### Listing of mean nearest-neighbour distance and surface energy for films with (100) faces

Runs with SevenNet-0 in SevenNet give the mean nearest-neighbour distance and surface energy of 10 films with (100) faces shown below.

| crystal | crystal structure | film | mean nearest-neighbour distance (Å) | surface energy (J/m²) |
|---|---|---|---|---|
| Ga2O3(100) | C2/m | 12.1 Å | 1.886 | 0.5 |
| CsO2(100) | I4/mmm | 11.2 Å | 1.909 | 0.2 |
| Ca2CuO3(100) | Immm | 6.5 Å | 2.013 | 1.1 |
| SnO2(100) | rutile | 11.9 Å | 2.066 | 1.0 |
| HfTiN(100) | Cmmm | 13.9 Å | 2.137 | 1.7 |
| CoNiGe2(100) | Pmn2_1 | 5.1 Å | 2.321 | 1.3 |
| Al6SbAs2P3(100) | C2 | 6.0 Å | 2.380 | 0.7 |
| Pt2SiGe(100) | Pmn2_1 | 7.3 Å | 2.392 | 0.9 |
| Nb3Co8(100) | C2/m | 12.0 Å | 2.520 | 2.2 |
| WMo(100) | Cmmm | 9.5 Å | 2.608 | 4.3 |

The largest mean nearest-neighbour distance belongs to WMo(100) (2.608 Å), the smallest to Ga2O3(100) (1.886 Å). Sorting by surface energy roughly sorts by mean nearest-neighbour distance too: the higher the surface energy, the larger the mean nearest-neighbour distance, on the whole. Exceptions exist, among them Ca2CuO3(100) and Al6SbAs2P3(100). The surface energy of Ca2CuO3(100) is higher (1.1 J/m² versus 0.7 J/m²), while its mean nearest-neighbour distance is smaller (2.013 Å versus 2.380 Å).